# Results for crystals of space group I4/mmm that contain germanium: formation energy and maximum atomic spin moment

The formation energy and maximum atomic spin moment shown here for 13 crystals of space group I4/mmm that contain germanium come from PBE calculations run in VASP 6.6.1. The mean atomic mass is taken from the formula rather than from the calculations.

| crystal | formation energy (eV/atom) | mean atomic mass (u) | max. spin moment of an atom (μB) |
|---|---|---|---|
| AlNi12SiGe2 | -0.368 | 56.54 | 0.06 |
| CaMn2Ge2 | -0.346 | 59.04 | 2.33 |
| Ti2V2Ni4Ge7 | -0.374 | 62.72 | 0.61 |
| V4Co4Ge7 | -0.234 | 63.19 | 0.00 |
| Rb3Fe4Ge16 | 0.078 | 71.39 | 0.92 |
| Zr3Co4Ge6 | -0.522 | 72.71 | 0.00 |
| Zr4Fe4Ge7 | -0.559 | 73.11 | 1.44 |
| Nb4Ni4Ge7 | -0.372 | 74.32 | 0.00 |
| Nb4Co4Ge7 | -0.377 | 74.38 | 0.00 |
| V3Rh4Ge6 | -0.143 | 76.94 | 0.73 |
| GdFe2Ge2 | -0.455 | 82.84 | 6.79 |
| Hf4Co4Ge7 | -0.550 | 97.21 | 0.00 |
| Ta4Ni4Ge7 | -0.259 | 97.80 | 0.00 |

There is no clear connection between the mean atomic mass and the formation energy for these crystals.